The density, formation energy and mean nearest-neighbour distance of 18 crystals that contain niobium were determined by PET-MAD-S 1.6 calculations in UPET and are presented below. These results do not show that every crystal considered can be synthesised. Several of the structures are hypothetical.

```
crystal      structure  density (g/cm³)  formation energy (eV/atom)  mean nearest-neighbour distance (Å)
NbW2CN2             Pm           12.324                       -0.44                               2.0445
NbWCN           P4/mmm           11.754                       -0.29                               2.1742
Nb3Au            Pm-3n           11.076                       -0.12                               2.6895
Ta2Nb3CN4           Cm           10.705                       -1.20                               2.2110
Nb6AlPb           Pm-3            8.911                       -0.11                               2.6389
NbN             I4_1md            8.133                       -1.34                               2.2243
Nb4C3N           Pm-3m            7.756                       -0.80                               2.2430
LuZrNbAl          Pmm2            7.636                       -0.10                               3.0025
Nb3Si       Cu3Au type            7.571                       -0.29                               2.8761
Nb3V2CN4          Amm2            7.358                       -1.14                               2.1609
Nb4N5             I4/m            7.262                       -1.25                               2.1084
ZrTiNbN3          Imm2            6.998                       -1.67                               2.1739
NbVC2             R-3m            6.845                       -0.62                               2.1439
Ti2NbSi2Ge        P2/m            5.665                       -0.45                               2.5825
NbS           P6_3/mmc            5.557                       -0.67                               2.3955
NbSi2Ge2C         P3m1            5.426                        0.30                               2.1784
NbAlN2            P3m1            5.197                       -1.14                               1.9393
Ti3NbSi4            Pm            4.862                       -0.78                               2.4744
```

No consistent trend connects the density with the formation energy in the present data.